Here 14 crystals of space group P4mm appear with their formation energy, density and volume per atom, each computed with MACE-MPA-0 using MACE 0.3.16.

| crystal | formation energy (eV/atom) | density (g/cm³) | volume per atom (Å³) |
|---|---|---|---|
| AlNiCuAg | −0.1890 | 7.862 | 13.57 |
| HfGeO3 | −2.5014 | 6.999 | 14.19 |
| GaTlTeSe | −0.1017 | 7.462 | 26.74 |
| NbCr2MoN2 | −0.5795 | 8.053 | 11.03 |
| ZrRu2MoN2 | 0.1834 | 8.869 | 13.02 |
| Zr2HfTaN4 | −1.5550 | 10.536 | 11.78 |
| BaHfS3 | −1.8170 | 5.492 | 24.92 |
| MgZrO3 | −2.9149 | 3.636 | 14.94 |
| Al3NiPtRu | −0.7944 | 9.011 | 13.38 |
| TaAl3Cu2 | −0.1327 | 7.381 | 14.59 |
| Hf3TiC2N2 | −1.4181 | 11.339 | 11.63 |
| PdPtRu3Si5 | −0.4729 | 9.261 | 13.36 |
| TiTaNbCo9 | −0.2197 | 9.810 | 12.02 |
| AlNiCuRu | −0.0866 | 8.370 | 12.41 |

The volume per atom and the density largely move in opposite directions. PdPtRu3Si5 breaks the pattern relative to NbCr2MoN2. Its volume per atom is larger (13.36 Å³ against 11.03 Å³), and still its density is higher (9.261 g/cm³ against 8.053 g/cm³). Although PdPtRu3Si5 has the larger volume per atom, it is the denser crystal because its atoms are heavier on average: 75 u against 53 u for NbCr2MoN2. Density is mean atomic mass divided by volume per atom, so the heavier atoms outweigh the extra volume. GaTlTeSe has the largest volume per atom in the table, 26.74 Å³, and NbCr2MoN2 the smallest, 11.03 Å³.

Whether every one of these crystals can be made remains open, since calculations of this kind do not show it. Some exist only on paper.